The following values of volume per atom and density were obtained from rVV10 calculations in VASP 6.6.1 for 9 crystals of space group P4/nmm. Unlike the other columns, the mean atomic mass is not calculated but taken from the formula.

| crystal | volume per atom (Å³) | mean atomic mass (u) | density (g/cm³) |
|---|---|---|---|
| ZrIn | 23.81 | 103.02 | 7.2 |
| Hf2Sb | 22.64 | 159.58 | 11.7 |
| PbO | 20.84 | 111.60 | 8.9 |
| HfAg | 19.99 | 143.18 | 11.9 |
| SnO | 18.70 | 67.35 | 6.0 |
| TiAg | 17.64 | 77.87 | 7.3 |
| HfSiS | 17.09 | 79.55 | 7.7 |
| GeO | 15.02 | 44.31 | 4.9 |
| ZnO | 13.76 | 40.69 | 4.9 |

Of all crystals listed, ZrIn has the largest volume per atom (23.81 Å³), while ZnO has the smallest (13.76 Å³). The mean atomic mass broadly follows the volume per atom: where the volume per atom is larger, the mean atomic mass is mostly higher too. The tendency does not hold for every pair. For ZrIn, the volume per atom is larger than for HfAg (23.81 Å³ and 19.99 Å³), but the mean atomic mass is lower (103.02 u and 143.18 u). The tendency is also not followed by SnO relative to HfSiS. At 18.70 Å³, the volume per atom of SnO is larger than that of HfSiS (17.09 Å³), whereas the mean atomic mass of SnO, at 67.35 u, is lower than that of HfSiS, at 79.55 u.